# Band gaps of crystals of three elements

The values of band gaps shown here for 9 crystals of three elements were obtained from calculations with TM, run in VASP 6.6.1. The geometries of the crystals come from an earlier relaxation with HSE06. The mean atomic mass in the table comes from the formula of each crystal rather than from the calculations.

| crystal | mean atomic mass (u) | band gap (eV) |
|---|---|---|
| BiFeO3 (R3c) | 62.6 | 1.198 |
| AlCuTe2 (I-42d) | 86.4 | 1.421 |
| Ba2SO (Pnnm) | 80.7 | 1.999 |
| Ba2SO (P-3m1) | 80.7 | 2.013 |
| Ba2SO (Cc) | 80.7 | 2.496 |
| MgZrO3 (Imma) | 32.7 | 3.263 |
| SrZrO3 (Imma) | 45.4 | 3.688 |
| Sc6TeO12 (R-3) | 31.0 | 4.039 |
| SrTa2O6 (P-31m) | 60.6 | 4.541 |

The band gap ranges from 1.198 eV for BiFeO3 to 4.541 eV for SrTa2O6. As a rule, though not without exceptions, the band gap is smaller for crystals whose mean atomic mass is higher. The comparison of Ba2SO (Pnnm) with BiFeO3 runs against the tendency: the mean atomic mass of Ba2SO (Pnnm) is higher (80.7 u against 62.6 u), whereas its band gap is larger (1.999 eV against 1.198 eV).